**Point defects in crystals that contain nitrogen and their calculated gap between filled and empty levels and defect formation energy**

The entries in the table are the gap between filled and empty levels and defect formation energy of 14 point defects in crystals that contain nitrogen, computed with PBE in GPAW.

```
crystal,crystal structure,defect,gap between filled and empty levels (eV),defect formation energy (eV)
Mg2SiSnN4,I-4,"Si-on-Sn antisite, cell of 32 atoms",2.163,-2.678
Si3Ge3N8,Imm2,"Si vacancy (6-fold site), cell of 27 atoms",1.720,8.238
YSc2InN4,C2/m,"Sc-on-Y antisite, cell of 32 atoms",0.994,-0.339
Sc4AlInN6,Cmmm,"Al-on-Sc antisite (site 1 of 2), cell of 24 atoms",0.645,1.969
BN,wurtzite,"B vacancy, +2.4% biaxial strain in the (0001) plane, cell of 47 atoms",0.537,7.523
MgSiN2,Pna2_1,"N vacancy (site 1 of 2), cell of 31 atoms",0.446,5.111
B5AsP2N2,Cm,"P-on-B antisite (site 3 of 5), cell of 40 atoms",0.438,1.921
AlIn5N6,P3m1,"O interstitial, cell of 37 atoms",0.087,-0.822
Al5InN6,Cm,"Cu interstitial, cell of 37 atoms",0.000,5.864
AlIn7N8,P-42m,"H interstitial, cell of 33 atoms",0.000,0.744
AlN,zinc blende,"N vacancy, cell of 53 atoms",0.000,2.872
Al6C3N2,R-3m,"Al vacancy (next to 1 C and 3 N), cell of 32 atoms",0.000,5.373
Mg3PN,Pnma,"H interstitial, cell of 41 atoms",0.000,1.598
YAlIn2N4,P3m1,"N vacancy (next to 1 Al), +1.5% biaxial strain in the (0001) plane, cell of 31 atoms",0.000,3.375
```

If the crystals are sorted by gap between filled and empty levels, their defect formation energy shows no clear pattern. The mean gap between filled and empty levels is 1.443 eV for the 3 crystals that contain silicon and 0.246 eV for all other crystals in the table.

Each defect is neutral, and its energy is given for atoms exchanged with the pure elements.